So far I have finished 12 films with (10-10) faces that contain carbon. The table shows their work function and density of states near the Fermi level, all calculated with PBEsol in VASP.

| crystal | crystal structure | film | work function (eV) | DOS within 0.2 eV of the Fermi level (states/eV per atom) |
|---|---|---|---|---|
| Ge3C(10-10) | P6_3mc | 9.3 Å | 4.768 | 0.313 |
| Hf2TaC3(10-10) | P-3m1 | 8.3 Å | 3.814 | 0.332 |
| ZrTa2C3(10-10) | P-3m1 | 8.3 Å | 4.513 | 0.348 |
| Ti3CN2(10-10) | P-3m1 | 10.4 Å | 3.857 | 0.383 |
| Hf2CO(10-10) | R-3m | 4.7 Å | 3.860 | 0.467 |
| Y2CO(10-10) | R-3m | 4.0 Å | 3.187 | 0.470 |
| Ta2WCN2(10-10) | – | 9 Å, C at the surface | 4.714 | 0.477 |
| Nb6C5N(10-10) | P-31m | 13.8 Å | 4.163 | 0.545 |
| Sc2CO(10-10) | R-3m | 3.7 Å | 3.212 | 0.602 |
| ZrTaC2(10-10) | R-3m | 4.6 Å | 4.212 | 0.652 |
| TaV3C2(10-10) | – | 10 Å, Ta at the surface | 3.822 | 0.736 |
| Ta3Nb3Si2C4(10-10) | – | 8 Å, Si at the surface | 5.002 | 0.761 |

In this table, the work function and the density of states near the Fermi level show no clear connection. The work function ranges from 3.187 eV for Y2CO(10-10) to 5.002 eV for Ta3Nb3Si2C4(10-10).